Below are calculated values of the mean nearest-neighbour distance and surface energy for 18 films with (110) faces. The method is PET-OMat-S, and the program is UPET.

\begin{tabular}{lrrrr}
\hline
crystal & crystal structure & film & mean nearest-neighbour distance (Å) & surface energy (J/m²) \\
\hline
ZnO(110) & rock salt & 7.6 Å & 2.09 & 1.41 \\
HfTiN2(110) & P4/mmm & 11.1 Å & 2.16 & 1.12 \\
Zr2TiN3(110) & I4/mmm & 6.8 Å & 2.17 & 1.10 \\
GdN(110) & rock salt & 5.2 Å & 2.39 & 1.94 \\
NiRuSi2(110) & P4/mmm & 4.1 Å & 2.45 & 1.08 \\
MnFeCoPt(110) & P4mm & 8.0 Å & 2.49 & 1.95 \\
BaNi2As2(110) & C2/m & 11.8 Å & 2.49 & 0.51 \\
MoSi2(110) & I4/mmm & 4.6 Å & 2.52 & 1.98 \\
Ti3Mo4(110) & C2/m & 8.5 Å & 2.54 & 2.40 \\
WMo(110) & Cmme & 9.0 Å & 2.60 & 3.16 \\
Mn2ZnAl(110) & P4/mmm & 7.7 Å & 2.60 & 1.67 \\
HfCo(110) & CsCl type & 11.0 Å & 2.65 & 1.52 \\
Ta(110) & bcc & 7.0 Å & 2.81 & 2.27 \\
TiAg(110) & P4/nmm & 8.1 Å & 2.81 & 1.48 \\
Au(110) & bcc & 9.2 Å & 2.85 & 0.78 \\
PbS(110) & rock salt & 10.4 Å & 2.88 & 0.47 \\
LiMg(110) & CsCl type & 19.4 Å & 2.94 & 0.61 \\
BaS(110) & rock salt & 20.2 Å & 3.15 & 0.64 \\
\hline
\end{tabular}

The data give no clear trend between the mean nearest-neighbour distance and the surface energy. For Ta(110) and Au(110), the mean nearest-neighbour distance is nearly the same, 2.81 Å against 2.85 Å. The surface energy differs clearly, 2.27 J/m² against 0.78 J/m². The surface energy of WMo(110) is 3.16 J/m², the highest in the table. The surface energy of PbS(110) is 0.47 J/m², the lowest.